The table lists work function and mean nearest-neighbour distance for 7 films with (11-20) faces, calculated with rev-vdW-DF2 in CP2K 2026.2.

| crystal | crystal structure | film | work function (eV) | mean nearest-neighbour distance (Å) |
|---|---|---|---|---|
| LuB2(11-20) | P6/mmm | 9.6 Å | 3.529 | 2.032 |
| HfWC(11-20) | – | 8 Å, Hf at the surface | 3.738 | 2.109 |
| Zr2Hf3W5C5(11-20) | – | 8 Å, Zr at the surface | 3.585 | 2.109 |
| MoN(11-20) | WC type | 10.0 Å | 4.360 | 2.143 |
| ScInN2(11-20) | – | 8 Å, N at the surface | 4.234 | 2.187 |
| PdTeSe(11-20) | P3m1 | 9.8 Å | 4.840 | 2.553 |
| Pb2SeS(11-20) | R-3m | 6.5 Å | 4.346 | 2.959 |

The largest work function belongs to PdTeSe(11-20) (4.840 eV), the smallest to LuB2(11-20) (3.529 eV). Crystals with a larger mean nearest-neighbour distance mostly have a larger work function as well. ScInN2(11-20) and MoN(11-20) break the pattern. The mean nearest-neighbour distance of ScInN2(11-20) is larger (2.187 Å against 2.143 Å), but its work function is smaller (4.234 eV against 4.360 eV). Zr2Hf3W5C5(11-20) and MoN(11-20) have nearly the same mean nearest-neighbour distance (2.109 Å and 2.143 Å) but clearly different work functions (3.585 eV and 4.360 eV).